## Crystals that contain selenium: minimum direct gaps

I ran LDA calculations in GPAW 26.7.0 for 10 crystals that contain selenium, and the table gives the resulting minimum direct gaps. These values refer to structures relaxed beforehand with PBE. For clarity, the mean atomic mass is derived from the formula and is not a calculated result.

```
crystal,mean atomic mass (u),minimum direct gap (eV)
Pb5Se3S2 (C2/m),134,0.38
GeSnTeSe (R3m),99,0.41
NaBiSe2 (R-3m),97,1.11
ZnSe2 (Pa-3),74,0.80
Pb2SeS (P4mm),131,0.30
Cd2SeS (P3m1),84,0.44
Ge2TeSe (R-3m),88,0.27
Na3BiSe3 (P2_13),74,1.81
ZnCd2SeS2 (Imm2),72,0.62
Mg3ZnSe3S (R3m),51,1.94
```

The minimum direct gap ranges from 0.27 eV for Ge2TeSe to 1.94 eV for Mg3ZnSe3S. As a rule, though not without exceptions, a higher mean atomic mass goes together with a smaller minimum direct gap in this table.

This does not hold for Pb5Se3S2 and Ge2TeSe. Although the mean atomic mass of Pb5Se3S2 is higher (134 u compared with 88 u), its minimum direct gap is larger (0.38 eV compared with 0.27 eV). Likewise, NaBiSe2 has a higher mean atomic mass than Cd2SeS (97 u compared with 84 u), while the minimum direct gap of NaBiSe2, 1.11 eV, is larger than the 0.44 eV found for Cd2SeS.